# Crystals of space group Fmmm that contain oxygen and their band gap, lattice parameter a and density

The table below lists band gap, lattice parameter a and density for 8 crystals of space group Fmmm that contain oxygen. All values are calculated, using r2SCAN in VASP.

```
crystal        band gap (eV)  a (Å)  density (g/cm³)
LaTaN2O                  1.0   7.92             9.19
W2S3O3                   0.0   7.56             5.65
HfSiGe2Sn4O16            2.1   6.15             6.87
ZrSi4GeSn2O16            3.2   5.83             5.43
HfSiO4                   4.8   5.55             3.21
SnSiO4                   3.1   5.53             2.56
La2FeO4                  0.0   5.39             6.82
SiGeO4                   4.8   5.39             2.36
```

I split the table. The 5 crystals that contain silicon average 5.69 Å in lattice parameter a. The remaining ones average 6.96 Å. Density and lattice parameter a tend to go together. Where the density is higher, the lattice parameter a is usually larger too. Compare La2FeO4 with HfSiO4. La2FeO4 has a higher density (6.82 g/cm³ against 3.21 g/cm³). Its lattice parameter a, though, is smaller: 5.39 Å against 5.55 Å. One caveat: some of these crystals exist only on paper. Whether all of them can be made is not shown by these calculations.